Density, band gap and mean nearest-neighbour distance of crystals that contain lithium, calculated values

This entry collects the density, band gap and mean nearest-neighbour distance of 15 crystals that contain lithium. The values are results of PBE+D3(BJ) calculations performed with GPAW.

| crystal | density (g/cm³) | band gap (eV) | mean nearest-neighbour distance (Å) |
|---|---|---|---|
| LiAuGe (P6_3/mmc) | 9.4 | 0.000 | 2.6633 |
| Li2PbSbN (P4/mmm) | 6.8 | 0.000 | 2.3728 |
| Li2PbAsN (P4/mmm) | 6.6 | 0.000 | 2.2787 |
| LiAgAu2Br8 (P-1) | 5.9 | 0.258 | 2.5399 |
| Li2PbPN (P4/mmm) | 5.9 | 0.000 | 2.2350 |
| LiZnGe (P6_3mc) | 5.1 | 0.000 | 2.5753 |
| Li3AlGaInO6 (Cm) | 4.8 | 3.332 | 2.0115 |
| LiInI2Br2 (P2/m) | 4.8 | 1.462 | 2.7693 |
| LiCuBr2 (P-4m2) | 4.3 | 1.794 | 2.4932 |
| LiSbS2 (P4/mmm) | 4.2 | 0.000 | 2.6103 |
| Li2CuBr2Cl (P3m1) | 4.1 | 2.156 | 2.5997 |
| Li3Al2GaO6 (C2/m) | 4.0 | 5.012 | 1.9732 |
| Li2ReCl6 (R-3) | 3.6 | 1.026 | 2.4022 |
| SrLi4Se2Br2 (P4/mmm) | 3.2 | 2.660 | 2.6010 |
| LiYPCl (R3m) | 3.2 | 1.887 | 2.6434 |

A mean band gap of 0.000 eV is found for the 3 crystals that contain lead, and one of 1.632 eV for all other crystals in the table. The band gap generally decreases as the density increases. Where the density is higher, the band gap is for the most part smaller. An exception is found in Li3AlGaInO6 and Li2ReCl6. The density of Li3AlGaInO6 is higher (4.8 g/cm³ against 3.6 g/cm³), but its band gap, at 3.332 eV, is larger than that of Li2ReCl6, at 1.026 eV. Measured band gaps are usually larger than those obtained with PBE+D3(BJ).